# A worked example: distance to the site's neighbours, change in volume per atom and density of states near the Fermi level in point defects in crystals that contain aluminium

We calculated the distance to the site's neighbours, change in volume per atom and density of states near the Fermi level of 9 point defects in crystals that contain aluminium with HSE06, running the calculations in the unnamed plane-wave code. The table gathers the results.

```
crystal,crystal structure,defect,mean distance to neighbours (Å),change in volume (%),DOS within 0.4 eV of the Fermi level (states/eV per atom)
AlCo,CsCl type,"Si-doped, cell of 32 atoms",2.38,-0.676,0.3
TiAl2NiCu4,Pmmm,"25% Ge, +1% biaxial strain in the (010) plane",2.69,1.377,0.4
AlPt,P2_13,3.12% Mn,2.73,0.452,0.1
AlRu,CsCl type,"As-doped, cell of 32 atoms",2.74,1.012,0.4
TiAl3,I4/mmm,12.5% V,2.78,-0.962,0.3
Ti2AlN,P6_3/mmc,12.5% Si,2.86,-0.914,0.3
Al2WMo5,P-4m2,"Ti-doped, cell of 32 atoms",2.86,0.000,0.3
Al2Cu,I4/mcm,3.12% Ni,2.87,-1.104,0.3
CaAl2Ni3,P6/mmm,"Zr-doped, cell of 36 atoms",3.09,-1.581,0.3
```

Of all the crystals listed, TiAl2NiCu4 with 25% Ge has the largest change in volume per atom and Zr-doped CaAl2Ni3 the smallest change in volume per atom, with 1.377 % and -1.581 %. In this table, distance to the site's neighbours and change in volume per atom tend to pull against each other, with a larger distance to the site's neighbours in most cases pairing with a smaller change in volume per atom. As-doped AlRu and Si-doped AlCo run against this tendency. As-doped AlRu has the larger distance to the site's neighbours of the two (2.74 Å and 2.38 Å), while its change in volume per atom is larger (1.012 % and -0.676 %).